**Palladium-doped crystals: distance to the site's neighbours, substitution energy and density of states near the Fermi level**

The numbers below are calculated, not measured: distance to the site's neighbours, substitution energy and density of states near the Fermi level for 8 palladium-doped crystals, obtained with r2SCAN in the unnamed code.

```
crystal	crystal structure	defect	mean distance to neighbours (Å)	substitution energy (eV)	DOS within 0.4 eV of the Fermi level (states/eV per atom)
Ti	hcp	Pd-doped, cell of 36 atoms	2.89	-0.762	1.2
AlCu	C2/m	Pd-doped, cell of 30 atoms	2.62	-1.238	0.2
Al2Ni3Cu3	P-4m2	Pd-doped, cell of 32 atoms	2.58	-0.246	0.4
TiN	rock salt	Pd-doped, cell of 54 atoms	2.31	6.165	0.4
Pt2Si3	P6_3/mmc	Pd-doped, cell of 30 atoms	2.54	0.681	0.2
RuO2	P4_2/mnm	Pd-doped, cell of 24 atoms	2.04	1.811	0.5
BaCu2As2	I4/mmm	Pd-doped, cell of 25 atoms	2.50	-0.486	0.5
Ni3Pt	Cu3Au type	Pd-doped, cell of 32 atoms	2.62	0.283	1.1
```

Of all the entries, Pd-doped AlCu has the lowest substitution energy (-1.238 eV), while Pd-doped TiN has the highest (6.165 eV). There is a general tendency for the distance to the site's neighbours to be smaller when the substitution energy is higher, but it is a tendency, not a strict rule. Compare Pd-doped Ni3Pt with Pd-doped BaCu2As2. Although Pd-doped Ni3Pt has the higher substitution energy, 0.283 eV against -0.486 eV, its distance to the site's neighbours of 2.62 Å is larger than that of Pd-doped BaCu2As2, 2.50 Å. The 3 crystals that contain copper have a mean substitution energy of -0.657 eV, and the rest have a mean of 1.636 eV. For clarity: the defects carry no charge, and the energies assume atoms are exchanged with the pure elements.